Crystals of space group P4/mmm compared by basal-plane phonon-limited resistivity at 300 K, elastic constant C11 and basal-plane product of resistivity and mean free path

We calculated the basal-plane phonon-limited resistivity at 300 K, elastic constant C11 and basal-plane product of resistivity and mean free path for 17 crystals of space group P4/mmm, using PBEsol in the unnamed code, and collected the results in the table that follows.

| crystal | basal-plane phonon-limited resistivity at 300 K (μΩ cm) | C11 (GPa) | basal-plane product of resistivity and mean free path (×10⁻¹⁶ Ω m²) |
|---|---|---|---|
| HfTaC2 | 16.4 | 566 | 10.193 |
| Ru3WSi2 | 12.3 | 559 | 8.522 |
| NiW | 12.3 | 522 | 5.382 |
| ZrHfCN | 13.1 | 508 | 11.719 |
| TaAl2Ru3 | 8.7 | 430 | 14.166 |
| TaNb2Mo3 | 4.3 | 416 | 6.320 |
| Ta3GaRu2 | 41.9 | 398 | 9.586 |
| VWSi2Ge2 | 14.9 | 322 | 16.349 |
| NbCu2Ir | 26.2 | 295 | 5.618 |
| AlGaIr2 | 8.2 | 291 | 18.138 |
| Ti3Rh2Mo | 25.2 | 274 | 11.000 |
| ZrTaAl2 | 16.4 | 251 | 10.936 |
| Al3Cu2Ru | 6.9 | 245 | 13.132 |
| Ti2GaCu | 22.5 | 178 | 8.556 |
| TiAg3 | 19.2 | 172 | 7.763 |
| AgAu2Sn | 11.1 | 123 | 11.955 |
| In2Pd | 12.3 | 98 | 10.874 |

HfTaC2 comes out with the highest elastic constant C11 in the table, 566 GPa, while In2Pd has the lowest, 98 GPa. Sorting by elastic constant C11 leaves the basal-plane products of resistivity and mean free path scattered, so for this set there is no clear link between them. NbCu2Ir and AlGaIr2 have nearly the same elastic constant C11, 295 GPa and 291 GPa, yet their basal-plane products of resistivity and mean free path are clearly apart, at 5.618 ×10⁻¹⁶ Ω m² and 18.138 ×10⁻¹⁶ Ω m². If you split the table, the 3 crystals that contain tungsten come to a mean elastic constant C11 of 468 GPa, and the rest to 303 GPa.